### A table of maximum atomic spin moments for crystals of space group P-1

Using the unnamed code with HSE06, the maximum atomic spin moments of 6 crystals of space group P-1 were calculated, and they are listed in the following table. The calculations used crystal structures that had been relaxed beforehand with PBEsol. The mean atomic mass is taken from the formula, so it is not an output of the calculations.

| crystal | max. spin moment of an atom (μB) | mean atomic mass (u) |
|---|---|---|
| NiP2O6 | 1.73 | 24 |
| Ta2NiO6 | 1.69 | 57 |
| Nb2NiO6 | 1.69 | 38 |
| V2NiO6 | 1.64 | 29 |
| TiV2MoO8 | 1.33 | 31 |
| Na2LiNi3O6 | 0.88 | 27 |

NiP2O6 has the largest maximum atomic spin moment in the table, 1.73 μB, and Na2LiNi3O6 has the smallest, 0.88 μB. No clear connection between the maximum atomic spin moment and the mean atomic mass can be seen in this table.